**The c-axis phonon-limited resistivity at 300 K, elastic constant C44, c-axis Drude plasma energy and electron–phonon coupling constant of crystals of space group P4/mmm that contain molybdenum**

This table gives 10 crystals of space group P4/mmm that contain molybdenum and their c-axis phonon-limited resistivity at 300 K, elastic constant C44, c-axis Drude plasma energy and electron–phonon coupling constant. All values come from PBEsol calculations run in the unnamed plane-wave code.

| crystal | c-axis phonon-limited resistivity at 300 K (μΩ cm) | C44 (GPa) | c-axis Drude plasma energy (eV) | electron–phonon coupling λ |
|---|---|---|---|---|
| NbMo3 | 4.62 | 90.66 | 7.7 | 0.28 |
| Ta2NbMo3 | 5.12 | 72.45 | 7.5 | 0.26 |
| HfMoSi4 | 33.52 | 181.82 | 3.3 | 0.43 |
| TiTa2Mo3 | 12.63 | 40.71 | 7.3 | 0.65 |
| Ta2WMo3 | 4.78 | 100.13 | 7.1 | 0.22 |
| Al2PtMo | 27.81 | 114.56 | 3.8 | 0.45 |
| Cu2RuMo | 90.89 | 135.97 | 2.6 | 0.59 |
| TiAlMo2 | 10.17 | 62.87 | 6.8 | 0.44 |
| Ta3Mo | 10.98 | 54.21 | 8.4 | 0.73 |
| Co2RuMo | 9.47 | 218.59 | 5.8 | 0.28 |

Most crystals with a higher elastic constant C44 show a lower c-axis Drude plasma energy. NbMo3 goes against this tendency when set beside TiTa2Mo3. Its elastic constant C44 is higher (90.66 GPa against 40.71 GPa). Its c-axis Drude plasma energy is higher (7.7 eV against 7.3 eV). The elastic constant C44 of Co2RuMo is 218.59 GPa. This is the highest value in the table. The elastic constant C44 of TiTa2Mo3 is the lowest, at 40.71 GPa. The 4 crystals that contain tantalum have a mean elastic constant C44 of 66.88 GPa. The others have a mean of 134.08 GPa.